# The ionisation energy, electron affinity and minimum direct gap of films with (010) faces

The following table contains the ionisation energy, electron affinity and minimum direct gap of 9 films with (010) faces. These values were obtained by calculation with r2SCAN, run in VASP.

| crystal | crystal structure | film | ionisation energy (eV) | electron affinity (eV) | minimum direct gap (eV) |
|---|---|---|---|---|---|
| CsBaI3(010) | Pnma | 5.2 Å | 6.6 | 1.919 | 4.72 |
| SiGe(010) | Cm | 3.9 Å, H-capped | 5.1 | 2.842 | 2.30 |
| MgZnO2(010) | Pmc2_1 | 22.4 Å | 5.2 | 3.041 | 2.12 |
| Ca2PbO4(010) | Pbam | 9.7 Å | 5.3 | 3.261 | 2.27 |
| AlGa2InP4(010) | Cm | 7.8 Å | 5.8 | 3.721 | 2.19 |
| SiSn(010) | Imm2 | 11.1 Å, H-capped | 4.7 | 3.786 | 0.93 |
| ZnCdHgTe3(010) | Imm2 | 9.0 Å | 5.3 | 3.864 | 1.46 |
| ScInN2(010) | C2/m | 8.1 Å | 4.3 | 4.076 | 0.18 |
| Ta2O5(010) | Cmmm | 13.1 Å | 5.9 | 4.486 | 2.44 |

- The ionisation energy ranged from 4.3 eV for ScInN2(010) to 6.6 eV for CsBaI3(010).
- The table showed a tendency for the minimum direct gap to be larger in crystals where the ionisation energy was higher.
- Compared with SiGe(010), ZnCdHgTe3(010) had a higher ionisation energy, 5.3 eV against 5.1 eV, and yet a smaller minimum direct gap, 1.46 eV against 2.30 eV, contrary to the tendency.